**Computed bulk modulus and Young's modulus of crystals of the NiAs type that contain tin**

Listed here are 7 crystals of the NiAs type that contain tin with their bulk modulus and Young's modulus. These are calculated values, obtained with PBEsol in VASP, not measurements.

| crystal | bulk modulus (GPa) | Young's modulus (GPa) |
|---|---|---|
| RhSn | 151.2 | 124 |
| PtSn | 147.2 | 129 |
| CuSn | 91.8 | 104 |
| AuSn | 90.4 | 64 |
| SiSn | 69.8 | 68 |
| GeSn | 52.5 | 37 |
| InSn | 46.5 | 26 |

Broadly, the Young's modulus follows the bulk modulus: a higher bulk modulus mostly goes with a higher Young's modulus. Compare RhSn with PtSn: the bulk modulus of RhSn is higher (151.2 GPa against 147.2 GPa), while its Young's modulus is lower (124 GPa against 129 GPa). This runs against the tendency. The highest Young's modulus in the table belongs to PtSn (129 GPa). The lowest Young's modulus belongs to InSn (26 GPa).